### Surface energy and mean nearest-neighbour distance in a set of films with (100) faces

Listed here are 13 films with (100) faces together with their surface energy and mean nearest-neighbour distance, each value having been calculated at the PET-OMAD-S level in UPET 0.3.1.

```
crystal          crystal structure    film  surface energy (J/m²)  mean nearest-neighbour distance (Å)
GaCo2As(100)                  P2_1   9.3 Å                    1.8                               2.2946
TaMo(100)                     Cmmm   6.4 Å                    3.4                               2.6435
Al3AsP2(100)                  Imm2   3.9 Å                    0.8                               2.3192
Na2LiCo3O6(100)               C2/m  18.9 Å                    0.8                               1.9659
Co2NiSi6(100)                 Immm   7.5 Å                    1.8                               2.2829
WO3(100)                    P4/ncc   5.3 Å                    0.9                               1.7665
Sn(100)                     I4/mmm   6.0 Å                    0.4                               3.0852
ZrHfO4(100)                  I-4m2   4.0 Å                    0.9                               1.9918
SnPb4Se5(100)               I4/mmm   4.3 Å                    0.3                               2.8087
ZrO2(100)                 P4_2/nmc   3.6 Å                    1.0                               1.9821
AlCu2IN2(100)                I-4m2   7.6 Å                    0.4                               1.9949
ZrNb3(100)                    Cmmm  11.5 Å                    2.1                               2.7522
WMo3N2(100)                   Imm2   4.2 Å                    2.1                               2.0586
```

No clear relation between the mean nearest-neighbour distance and the surface energy appears in this table.